## Table of mean nearest-neighbour distance and effective electron mass: crystals of space group Cm

Below are 17 crystals of space group Cm. Their mean nearest-neighbour distance and effective electron mass come from r2SCAN calculations run in VASP.

| crystal | mean nearest-neighbour distance (Å) | electron mass (mₑ) |
|---|---|---|
| In2SiGeO7 | 1.76 | 0.320 |
| CaMgMo2N6 | 1.82 | 0.831 |
| Zn2Al3GaO8 | 1.90 | 0.335 |
| Lu2AlGaO6 | 1.93 | 0.375 |
| ScAl2GaIn2N6 | 1.97 | 0.238 |
| ZrHfSN2 | 2.22 | 0.601 |
| Zn4TeS3 | 2.38 | 0.189 |
| Zn4Te2SeS | 2.45 | 0.156 |
| Al2GaCd3As3Se3 | 2.49 | 0.097 |
| In2Se2S | 2.54 | 0.165 |
| Zn2Cd3HgSe6 | 2.54 | 0.083 |
| Cd5HgSeS5 | 2.56 | 0.121 |
| AlGaIn8As10 | 2.57 | 0.024 |
| BeCd4Te3Se2 | 2.57 | 0.116 |
| MgZnCd2Te4 | 2.74 | 0.126 |
| MgPb4Se2S3 | 2.80 | 0.237 |
| Cd5HgTe6 | 2.84 | 0.069 |

The largest effective electron mass in the set belongs to CaMgMo2N6 at 0.831 mₑ, the smallest to AlGaIn8As10 at 0.024 mₑ. On the whole, the effective electron mass falls as the mean nearest-neighbour distance rises: where the mean nearest-neighbour distance is larger, the effective electron mass tends to be smaller. MgPb4Se2S3 and Al2GaCd3As3Se3 go the other way. Although the mean nearest-neighbour distance of MgPb4Se2S3 is larger (2.80 Å versus 2.49 Å), its effective electron mass of 0.237 mₑ is larger than the 0.097 mₑ found for Al2GaCd3As3Se3. The same holds for MgZnCd2Te4 against Zn2Cd3HgSe6. With 2.74 Å, the mean nearest-neighbour distance of MgZnCd2Te4 is larger than that of Zn2Cd3HgSe6 (2.54 Å), and still the effective electron mass of MgZnCd2Te4, 0.126 mₑ, is larger than that of Zn2Cd3HgSe6, 0.083 mₑ.